For 9 films that contain silicon we give the surface energy, work function, density of states near the Fermi level and mean nearest-neighbour distance. All values were computed with r2SCAN using VASP.

| crystal | crystal structure | film | surface energy (J/m²) | work function (eV) | DOS within 0.2 eV of the Fermi level (states/eV per atom) | mean nearest-neighbour distance (Å) |
|---|---|---|---|---|---|---|
| NiSi(001) | P2_13 | 11.2 Å | 0.9 | 4.780 | 0.32 | 2.3090 |
| Si7C(100) | C2/m | 11.2 Å | -0.3 | 4.489 | 0.33 | 2.0926 |
| Pt2Si(10-10) | P-62m | 5.6 Å | 1.7 | 5.217 | 0.38 | 2.3704 |
| NiIrSiGe(110) | Pmm2 | 6.8 Å | 1.0 | 4.728 | 0.39 | 2.3744 |
| MoSiC2(11-20) | R3m | 7.7 Å | 2.0 | 4.575 | 0.43 | 1.8830 |
| HfTiSi3Ge(100) | C2 | 4.3 Å | 1.4 | 4.126 | 0.46 | 2.4759 |
| Ta2NbSi6(001) | C222 | 13.1 Å | 2.5 | 4.192 | 0.61 | 2.5795 |
| TiPdSi2(010) | P2_1/m | 3.5 Å | 1.4 | 4.685 | 0.69 | 2.4369 |
| Hf3Si2(100) | P4/mbm | 14.0 Å | 2.5 | 3.865 | 0.72 | 2.6073 |

Crystals with a higher density of states near the Fermi level mostly have a larger mean nearest-neighbour distance as well. Compare MoSiC2(11-20) with NiSi(001): the density of states near the Fermi level is 0.43 states/eV per atom and 0.32 states/eV per atom respectively, so MoSiC2(11-20) has the higher density of states near the Fermi level, yet its mean nearest-neighbour distance is smaller (1.8830 Å against 2.3090 Å).